### Table of density and volume per atom for crystals that contain vanadium

For 15 crystals that contain vanadium I ran CHGNet 0.3.0 calculations in the chgnet package. The table shows the resulting density and volume per atom. The mean atomic mass isn't a calculated result. It follows directly from the formula.

| crystal | structure | mean atomic mass (u) | density (g/cm³) | volume per atom (Å³) |
|---|---|---|---|---|
| VGa | Cmcm | 60.33 | 7.0 | 14.3 |
| Sr2ScVO6 | P4/mmm | 36.71 | 4.8 | 12.8 |
| Ti11VO24 | Pmm2 | 26.71 | 3.4 | 12.9 |
| TaVO5 | P4/nmm | 44.56 | 5.4 | 13.8 |
| VAlO4 | I-4m2 | 23.65 | 3.7 | 10.5 |
| VInO4 | Cmcm | 38.29 | 4.4 | 14.4 |
| VGe3 | Pm-3n | 67.21 | 6.8 | 16.5 |
| NbVIn2O8 | P2 | 41.79 | 5.7 | 12.1 |
| VSi2 | P6_422 | 35.70 | 4.7 | 12.7 |
| NbVO4 | Cmmm | 34.64 | 5.0 | 11.6 |
| V3S4 | P6_3/m | 40.15 | 4.0 | 16.6 |
| HfV | CsCl type | 114.72 | 10.7 | 17.9 |
| TiVO4 | P-42_1m | 27.13 | 4.3 | 10.5 |
| TiVBe4 | F-43m | 22.48 | 3.6 | 10.4 |
| V3GeN | Cmcm | 47.89 | 6.6 | 12.0 |

- I get the largest volume per atom for HfV, 17.9 Å³, and the smallest volume per atom for TiVBe4, 10.4 Å³.
- In general, the mean atomic mass and the volume per atom go up together here. Where the mean atomic mass is higher, the volume per atom tends to be larger too.
- One case that doesn't fit is V3GeN compared with Ti11VO24. The mean atomic mass of V3GeN is 47.89 u and that of Ti11VO24 is 26.71 u, but the volume per atom of V3GeN (12.0 Å³) is smaller than the 12.9 Å³ of Ti11VO24.
- Another exception is VGa: its mean atomic mass is higher than that of V3S4 (60.33 u against 40.15 u), yet its volume per atom is smaller (14.3 Å³ against 16.6 Å³).
- The mean volume per atom is 11.3 Å³ among the 3 crystals that contain titanium, against 13.8 Å³ among those that don't.